# Data on crystals of space group Pmn2_1: maximum zone-centre phonon frequency without LO shift and transverse speed of sound

This table collects calculated maximum zone-centre phonon frequency without LO shift and transverse speed of sound for 14 crystals of space group Pmn2_1, obtained with r2SCAN as implemented in the unnamed plane-wave code.

```
crystal	max. phonon at Γ, no LO shift (cm⁻¹)	transverse speed of sound (km/s)
CsRbPb2I6	117.0	1.1
CsRbPb2Cl6	225.1	1.4
HfTiNi2Sn2	268.0	3.0
FeAsI	281.2	2.9
FeTeS	350.3	3.7
LiAgCl2	354.5	1.2
Ga2AsP	371.0	3.3
FePI	388.9	3.2
HfTiN	585.3	3.5
TiWN	615.3	3.6
NbWC	687.3	3.6
WMoC	691.5	3.6
VWC	721.8	3.7
NbVO4	761.6	3.3
```

There is a tendency for the transverse speed of sound to be higher where the maximum zone-centre phonon frequency without LO shift is higher. One case against the tendency: NbVO4, with a higher maximum zone-centre phonon frequency without LO shift than FeTeS (761.6 cm⁻¹ against 350.3 cm⁻¹), has a transverse speed of sound of 3.3 km/s, which is lower than the 3.7 km/s of FeTeS.

A further exception is found for LiAgCl2 and HfTiNi2Sn2: LiAgCl2 has the higher maximum zone-centre phonon frequency without LO shift (354.5 cm⁻¹ against 268.0 cm⁻¹), yet its transverse speed of sound is lower, at 1.2 km/s compared with 3.0 km/s for HfTiNi2Sn2. Although the maximum zone-centre phonon frequency without LO shift of FeTeS (350.3 cm⁻¹) is close to that of LiAgCl2 (354.5 cm⁻¹), their transverse speed of sound differs clearly, at 3.7 km/s and 1.2 km/s.

These results say nothing about whether each crystal can be made. Several exist only on paper.